## Crystals that contain lead: Young's modulus, mean nearest-neighbour distance and band gap

The table lists the Young's modulus, mean nearest-neighbour distance and band gap of 19 crystals that contain lead, calculated with PBEsol in VASP.

```
crystal                    Young's modulus (GPa)  mean nearest-neighbour distance (Å)  band gap (eV)
PbO (rock salt)                            104.2                                2.576           0.00
Mg3PbSe4 (Pm-3m)                            90.8                                2.838           0.00
MgCdPb2P4 (I-4)                             61.3                                2.557           0.00
Sn2Pb2TeSe2S (P4/mmm)                       69.8                                2.959           0.00
Sc3PbS4 (Pm-3m)                            121.5                                2.685           0.00
ZrHfPb2O6 (R3m)                            158.9                                2.108           2.97
CaPbBi2 (P4/mmm)                            30.7                                3.431           0.00
CdPb3Se4 (Pm-3m)                            72.5                                2.999           0.00
Cd3PbSe4 (Pm-3m)                            74.8                                2.878           0.00
BaAlPb (P-6m2)                              58.9                                3.055           0.00
Ca3PbTe4 (Pm-3m)                            60.2                                3.176           1.21
TiSiPb2O6 (P4/mmm)                         281.6                                2.014           0.94
RuPbO3 (cubic perovskite)                  183.6                                2.127           0.00
LiGaPb2O6 (P-31m)                          161.4                                2.059           0.00
In3Pb (Cmmm)                                18.4                                3.269           0.00
Si5Sn2Pb (Cmm2)                             86.0                                2.481           0.00
CaSn2Pb (P4/mmm)                            56.9                                3.357           0.00
Mg8Ge3Pb (Pm-3m)                            89.3                                2.792           0.00
Cs2CdPbH6 (Fm-3m)                           51.4                                2.288           0.00
```

The Young's modulus of TiSiPb2O6, 281.6 GPa, is the highest value in the table, and that of In3Pb, 18.4 GPa, is the lowest. The Young's modulus and the mean nearest-neighbour distance tend to move in opposite directions: a higher Young's modulus usually goes with a smaller mean nearest-neighbour distance. Cd3PbSe4 goes against this tendency: its Young's modulus is higher than that of Cs2CdPbH6 (74.8 GPa against 51.4 GPa), yet its mean nearest-neighbour distance is larger (2.878 Å against 2.288 Å). Mg3PbSe4 and MgCdPb2P4 form another exception: Mg3PbSe4 has the higher Young's modulus (90.8 GPa against 61.3 GPa), but its mean nearest-neighbour distance of 2.838 Å is larger than the 2.557 Å of MgCdPb2P4. On average, the Young's modulus is 177.9 GPa for the 5 crystals that contain oxygen and 67.3 GPa for the rest. MgCdPb2P4 and Ca3PbTe4 have nearly the same Young's modulus (61.3 GPa and 60.2 GPa) but clearly different mean nearest-neighbour distances (2.557 Å and 3.176 Å).